**Crystals that contain zirconium compared by product of resistivity and mean free path, volume per atom and Drude plasma energy**

What follows is a table of 8 crystals that contain zirconium. For each, the product of resistivity and mean free path, volume per atom and Drude plasma energy come from calculations with PBEsol, carried out in VASP.

```
crystal   structure  resistivity × mean free path (×10⁻¹⁶ Ω m²)  volume per atom (Å³)  Drude plasma energy (eV)
ZrTiNbN3       Imm2                                         7.0                  10.6                      7.35
ZrNbCN          R3m                                         9.3                  11.5                      6.32
ScZr2N3        Immm                                         9.4                  11.6                      7.02
ZrCl2      fluorite                                        11.7                  20.1                      2.68
Zr2TaC3        Immm                                        12.3                  12.1                      5.42
ZrTi2Si2     I4/mmm                                        13.6                  16.3                      3.73
ZrCu2Si2     I4/mmm                                        25.3                  14.1                      3.12
Zr2HfC3        Immm                                        30.7                  12.6                      3.26
```

On the whole, the volume per atom and the Drude plasma energy move in opposite directions: where the volume per atom is larger, the Drude plasma energy is usually lower. Compare ScZr2N3 and ZrNbCN: the volume per atom is larger for ScZr2N3 (11.6 Å³, against 11.5 Å³), while the Drude plasma energy is higher (7.02 eV, against 6.32 eV). The 3 crystals that contain nitrogen have a mean volume per atom of 11.2 Å³, while the rest average 15.0 Å³.